For 9 crystals of space group F-43m, the lattice parameter a, density of states near the Fermi level, Drude plasma energy and electron–phonon coupling constant given here were calculated with r2SCAN, using the unnamed plane-wave code.

\begin{tabular}{lrrrr}
\hline
crystal & a (Å) & DOS within 0.2 eV of the Fermi level (states/eV per atom) & Drude plasma energy (eV) & electron–phonon coupling λ \\
\hline
InCu4Pd & 6.870 & 0.31 & 5.23 & 0.35 \\
ZrInNi4 & 6.861 & 0.83 & 3.12 & 0.43 \\
Cu4AgSn & 6.978 & 0.38 & 6.78 & 0.48 \\
TiAlCuRh & 6.046 & 0.75 & 3.90 & 0.58 \\
TiCu4Ir & 6.684 & 0.78 & 3.21 & 0.39 \\
TaRuWMo & 6.305 & 0.69 & 4.78 & 1.02 \\
AlCuWMo & 6.159 & 0.49 & 5.42 & 0.36 \\
HfTaAl4 & 7.310 & 0.43 & 4.31 & 0.30 \\
InCu4Au & 6.957 & 0.36 & 7.04 & 0.42 \\
\hline
\end{tabular}

At the upper end of the Drude plasma energy values stands InCu4Au, with 7.04 eV. At the lower end stands ZrInNi4, with 3.12 eV. Crystals with a higher density of states near the Fermi level tend, on the whole, to have a lower Drude plasma energy. The tendency does not hold for Cu4AgSn and InCu4Pd. With a density of states near the Fermi level of 0.38 states/eV per atom, Cu4AgSn exceeds InCu4Pd (0.31 states/eV per atom) in this respect, but its Drude plasma energy of 6.78 eV is higher than that of InCu4Pd, which is 5.23 eV.